## Crystals of space group R3m that contain oxygen compared by volume per atom, density, shear modulus and formation energy

For 13 crystals of space group R3m that contain oxygen, the volume per atom, density, shear modulus and formation energy were calculated with PBEsol, using VASP. The results are collected in the table that follows.

```
crystal      volume per atom (Å³)  density (g/cm³)  shear modulus (GPa)  formation energy (eV/atom)
Ga2Cd3O6                    13.23            6.534                17.70                     -1.3398
HgNO3                       13.71            6.360                 5.58                     -0.2531
ZnCdO2                      13.92            6.258                24.04                     -1.2012
MgGa3InCdO8                 11.58            6.028                61.14                     -1.9072
MgZn2CdO4                   12.84            5.359                31.97                     -1.6387
InAsO3                      15.60            5.061                23.38                     -1.4230
RbIO3                       17.86            4.842                18.24                     -1.1161
VGa3O7                      11.95            4.699                51.51                     -2.0752
CsBrO3                      19.62            4.416                10.59                     -0.7869
RbBrO3                      17.64            4.017                13.31                     -0.7716
InNO3                       16.16            3.634                 4.73                     -0.5664
RbClO3                      17.27            3.249                 9.87                     -0.8542
CsNO3                       20.45            3.165                 4.83                     -1.1359
```

A higher shear modulus usually goes along with a lower formation energy, although the pattern is not strict. The trend fails for RbBrO3 against CsNO3: RbBrO3 leads in shear modulus (13.31 GPa against 4.83 GPa), but its formation energy is higher (-0.7716 eV/atom against -1.1359 eV/atom).